Crystals that contain germanium, calculated minimum direct gaps

Below are calculated values of the minimum direct gaps for 9 crystals that contain germanium. The method throughout was G0W0@PBEsol, run in VASP. The crystal structures had been relaxed beforehand with LDA. Unlike the other columns, the mean atomic mass is not a computed quantity but follows from the formula.

```
crystal          minimum direct gap (eV)  mean atomic mass (u)
Si2Ge3Sn (Imm2)                    0.971                    65
SiGeSe2S2 (C2)                     2.917                    54
HfGeO4 (Cmmm)                      3.591                    53
SiGe (R-3m)                        1.567                    50
GeSnO3 (Amm2)                      4.225                    48
ZrGeO4 (Pmmn)                      2.654                    38
GeO2 (Fd-3m)                       6.484                    35
GeO2 (P3_221)                      6.160                    35
MgZnGe2O6 (R3)                     5.552                    33
```

- Minimum direct gap runs from 0.971 eV for Si2Ge3Sn up to 6.484 eV for GeO2 (Fd-3m).
- On the whole, crystals with a larger minimum direct gap have a lower mean atomic mass. The tendency is not without exceptions.
- It does not hold for SiGeSe2S2 against SiGe: minimum direct gap 2.917 eV against 1.567 eV, but mean atomic mass 54 u against 50 u, so the mean atomic mass of SiGeSe2S2 is higher.
- Splitting the table, the 6 crystals that contain oxygen average 4.778 eV in minimum direct gap, and the rest average 1.818 eV.